The table lists the net spin moment per atom and degree of spin polarisation near the Fermi level of 7 crystals that contain tellurium, calculated with rSCAN in GPAW 26.7.0. Geometries come from an earlier relaxation with rev-vdW-DF2.

```
crystal	net moment per atom (μB)	degree of spin polarisation (%)
FeTe (rock salt)	1.633	79.90
FeTe (P4/nmm)	1.222	29.78
ReMoTe4 (P-6m2)	0.164	80.49
FeTe (NiAs type)	1.165	42.52
ReSnTe2S2 (P-6m2)	0.106	29.36
V2Ge2Te5 (P-3m1)	0.465	92.67
ReWTe4 (P-6m2)	0.162	81.95
```

No clear relation between the degree of spin polarisation near the Fermi level and the net spin moment per atom is seen in this table. For FeTe (rock salt) and ReMoTe4 the degree of spin polarisation near the Fermi level agrees closely (79.90 %, 80.49 %), while the net spin moment per atom differs clearly (1.633 μB, 0.164 μB). Range of the degree of spin polarisation near the Fermi level: from 29.36 % for ReSnTe2S2 to 92.67 % for V2Ge2Te5.